The elastic constant C13 and transverse speed of sound below were calculated for 17 crystals that contain mercury with PET-MAD-S 1.6, using UPET.

\begin{tabular}{lrrr}
\hline
crystal & structure & C13 (GPa) & transverse speed of sound (km/s) \\
\hline
Hg2SeS & R-3m & 50.3 & 1.272 \\
Hg3PtTeSe3 & P4/mmm & 44.8 & 1.410 \\
ZnHgS2 & P3m1 & 44.8 & 1.825 \\
Ag2HgSnSe4 & I-42m & 43.6 & 1.276 \\
Cu2HgSnTe4 & I-4 & 40.5 & 1.617 \\
Hg5TeSe4 & I-4m2 & 39.8 & 1.269 \\
Hg4SeS3 & P3m1 & 37.8 & 1.312 \\
MgHg7Se2S6 & P3m1 & 37.7 & 1.401 \\
HgSnPN & P3m1 & 36.9 & 1.888 \\
Hg5Se2S3 & R3m & 36.5 & 1.294 \\
ZnHgSe2 & P3m1 & 35.2 & 1.680 \\
CdHgTeSe & R3m & 31.3 & 1.360 \\
Hg3TeSeS & P3m1 & 30.6 & 1.305 \\
Zn3Hg3Te5Se & P3m1 & 28.9 & 1.600 \\
Cd6Hg2Te6SeS & R3m & 27.3 & 1.470 \\
Cd4HgTe5 & R3m & 27.0 & 1.204 \\
K4HgAs2 & R-3m & 8.0 & 1.458 \\
\hline
\end{tabular}

The transverse speed of sound is highest for HgSnPN, at 1.888 km/s, and lowest for Cd4HgTe5, at 1.204 km/s. No clear link between elastic constant C13 and transverse speed of sound appears here. For Cu2HgSnTe4 and Hg5TeSe4, elastic constant C13 is nearly equal (40.5 GPa against 39.8 GPa), while transverse speed of sound differs clearly (1.617 km/s against 1.269 km/s).